Results for crystals of four elements: mean nearest-neighbour distance, elastic constant C13 and elastic constant C33

The table below gives the mean nearest-neighbour distance, elastic constant C13 and elastic constant C33 of 8 crystals of four elements, as calculated with MACE-MPA-0 in MACE. Unlike the other columns, the mean atomic mass follows from the formula and not from the calculations.

| crystal | structure | mean nearest-neighbour distance (Å) | C13 (GPa) | mean atomic mass (u) | C33 (GPa) |
|---|---|---|---|---|---|
| AlInCO | P6_3mc | 2.008 | 93.64 | 42 | 305.2 |
| MgZnCd4O6 | P3m1 | 2.103 | 80.34 | 53 | 162.1 |
| Ti4CdP4S | I4/mmm | 2.428 | 38.14 | 46 | 220.6 |
| Mn2GaCo4Sn | R-3m | 2.472 | 78.07 | 67 | 335.0 |
| SrCaCd2O4 | P4/mmm | 2.303 | −4.32 | 52 | 119.6 |
| Mn2ZnFeC | P4/mmm | 2.074 | 98.73 | 49 | 360.9 |
| BaNb2SnO6 | P4/mmm | 2.234 | 120.02 | 54 | 267.8 |
| Cd4HgSe2S3 | R3m | 2.609 | 31.56 | 90 | 73.2 |

The highest elastic constant C33 in the table is found for Mn2ZnFeC (360.9 GPa), and the lowest for Cd4HgSe2S3 (73.2 GPa). A tendency can be seen for the elastic constant C33 to be higher where the elastic constant C13 is higher. Against this tendency, BaNb2SnO6 has a higher elastic constant C13 than Mn2GaCo4Sn (120.02 GPa against 78.07 GPa) and still a lower elastic constant C33 (267.8 GPa against 335.0 GPa).